### Substitution energy and density of states near the Fermi level for a set of point defects in crystals that contain gold

The substitution energy and density of states near the Fermi level listed here for 7 point defects in crystals that contain gold are calculated values. We obtained them with PBE in Quantum ESPRESSO.

| crystal | crystal structure | defect | substitution energy (eV) | DOS within 0.4 eV of the Fermi level (states/eV per atom) |
|---|---|---|---|---|
| FeAuPd6 | P4/mmm | Pt-doped, cell of 32 atoms | 0.17 | 0.976 |
| Au | fcc | Co-doped, cell of 27 atoms | 0.92 | 0.459 |
| AuSn2 | Pbca | Sb-doped, cell of 24 atoms | 0.08 | 0.386 |
| Cu3AuSn4 | C2/m | Li-doped, cell of 32 atoms | 0.17 | 0.347 |
| Rb4Au7Sn2 | R-3m | Ba-doped, cell of 26 atoms | -0.62 | 0.300 |
| Mg3Au | P6_3/mmc | Cd-doped, −0.8% biaxial strain in the (0001) plane, cell of 32 atoms | 0.01 | 0.299 |
| KAu5 | P6/mmm | Ba-doped, cell of 36 atoms | -1.41 | 0.254 |

Pt-doped FeAuPd6 has the highest density of states near the Fermi level in the table, at 0.976 states/eV per atom. The lowest density of states near the Fermi level belongs to Ba-doped KAu5, at 0.254 states/eV per atom. Across the table, a higher substitution energy tends to go with a higher density of states near the Fermi level. Compare Co-doped Au with Pt-doped FeAuPd6. Although Co-doped Au has the higher substitution energy (0.92 eV, against 0.17 eV), its density of states near the Fermi level of 0.459 states/eV per atom is lower than the 0.976 states/eV per atom of Pt-doped FeAuPd6. Only neutral defects are included, and the energies assume atoms are exchanged with the pure elements.